**Results for crystals of two elements: Debye temperature, density and mean nearest-neighbour distance**

My calculations with PET-MAD-S 1.6 in UPET gave the Debye temperature, density and mean nearest-neighbour distance of the 10 crystals of two elements shown in the table. The column with the mean atomic mass only depends on the formula, so it is not a calculated result.

| crystal | elastic Debye temperature (K) | mean atomic mass (u) | density (g/cm³) | mean nearest-neighbour distance (Å) |
|---|---|---|---|---|
| Nb8Au (I4/mmm) | 253.13 | 104 | 9.6 | 2.85 |
| Li2S3 (Cmc2_1) | 350.26 | 22 | 1.9 | 2.26 |
| NbAs (I4_1md) | 419.08 | 84 | 7.9 | 2.62 |
| LaSn3 (Cu3Au type) | 182.85 | 124 | 7.6 | 3.37 |
| MoB2 (P6/mmm) | 700.49 | 39 | 7.4 | 1.97 |
| NaPd2 (P6_3/mmc) | 281.01 | 79 | 7.4 | 2.80 |
| AlS (Pnnm) | 374.59 | 30 | 2.1 | 2.30 |
| In6Se7 (P2_1/m) | 198.77 | 96 | 6.0 | 2.72 |
| WSe3 (P6/mmm) | 225.39 | 105 | 5.6 | 2.45 |
| LaP (rock salt) | 336.08 | 85 | 5.2 | 3.01 |

When I compared the Debye temperature with the mean atomic mass, a higher Debye temperature was most of the time linked to a lower mean atomic mass. An example that breaks the pattern is NbAs compared with Li2S3. Its Debye temperature (419.08 K) is higher than that of Li2S3 (350.26 K), and still its mean atomic mass (84 u) is higher than the 22 u of Li2S3. Of all the crystals in the table, MoB2 has the highest Debye temperature (700.49 K) and LaSn3 the lowest (182.85 K).